**How crystals of space group P3m1 compare in volume per atom, formation energy and effective electron mass**

What follows are the calculated volume per atom, formation energy and effective electron mass of 10 crystals of space group P3m1. The method was WC, and the program was SIESTA. The calculations did not produce the mean atomic mass. It follows from the formula of each crystal.

```
crystal,volume per atom (Å³),formation energy (eV/atom),electron mass (mₑ),mean atomic mass (u)
CuAsS2,18.1,-0.22,0.14,50.6
Be3Cd3Se5S,21.5,-0.57,0.15,65.9
Cd8Se3S5,25.7,-0.62,0.09,81.0
Be3HgSeS3,17.3,-0.70,0.29,50.3
Zn8Se3S5,20.3,-0.78,0.14,57.5
Ca3SiS,27.3,-0.91,0.41,36.1
NaLiS2,19.3,-0.96,0.51,23.5
LiAlS2,19.8,-1.17,0.25,24.5
Ba2SrHfTi2O9,12.9,-3.53,0.59,52.0
LaLuO3,14.3,-3.66,1.15,72.4
```

The effective electron mass and the formation energy mostly pull in opposite directions. A larger effective electron mass usually comes with a lower formation energy. The tendency does not hold for Ca3SiS and LiAlS2. Of the two, Ca3SiS has the larger effective electron mass, at 0.41 mₑ compared with 0.25 mₑ. But its formation energy of -0.91 eV/atom is higher than the -1.17 eV/atom of LiAlS2. Split the table in two. The 4 crystals that contain selenium average -0.67 eV/atom in formation energy, and the remaining ones average -1.74 eV/atom. CuAsS2 has the highest formation energy in the table. The lowest belongs to LaLuO3.

Computing a crystal's properties does not show that it can be made. Several of these crystals exist only on paper.